The table below lists the substitution energy, distance to the site's neighbours and maximum gap near the Fermi level of 10 point defects in crystals that contain silicon, all calculated with PBE in VASP 6.6.1.

```
crystal     crystal structure                                                             defect  substitution energy (eV)  mean distance to neighbours (Å)  max. gap near the Fermi level (eV)
MgSiN2                   R-3m                                         Au-doped, cell of 28 atoms                     6.694                            2.292                               2.329
SiC                    P6_3mc  P-doped, −1% biaxial strain in the (0001) plane, cell of 32 atoms                     3.236                            2.156                               0.771
SiO2                   P3_121                                         Al-doped, cell of 27 atoms                     2.263                            1.745                               5.374
Si3N4                    P31c                                          V-doped, cell of 28 atoms                     1.724                            1.873                               1.488
SiGe5N8                    Pm                                         Ga-doped, cell of 28 atoms                     0.753                            1.909                               2.313
Si9Ge                      Cm                                         Ga-doped, cell of 30 atoms                     0.633                            2.408                               0.621
Si3Ge                      Pm                                         Ga-doped, cell of 24 atoms                     0.524                            2.420                               0.279
Si5Sn                    P2/m                                         Sb-doped, cell of 24 atoms                     0.419                            2.657                               0.203
Si5Ge                    Imm2                                          P-doped, cell of 30 atoms                     0.287                            2.383                               0.594
Si2GeSn3N8                 Pm                                         Ce-doped, cell of 28 atoms                    -3.111                            2.234                               1.077
```

Crystals with a larger maximum gap near the Fermi level mostly show a smaller distance to the site's neighbours, even if a few do not follow this pattern. Compare Au-doped MgSiN2 with P-doped SiC. Although Au-doped MgSiN2 has the larger maximum gap near the Fermi level (2.329 eV versus 0.771 eV), its distance to the site's neighbours of 2.292 Å is larger than that of P-doped SiC, which is 2.156 Å. In this set, no crystal exceeds Al-doped SiO2 in maximum gap near the Fermi level (5.374 eV), and none falls below Sb-doped Si5Sn (0.203 eV).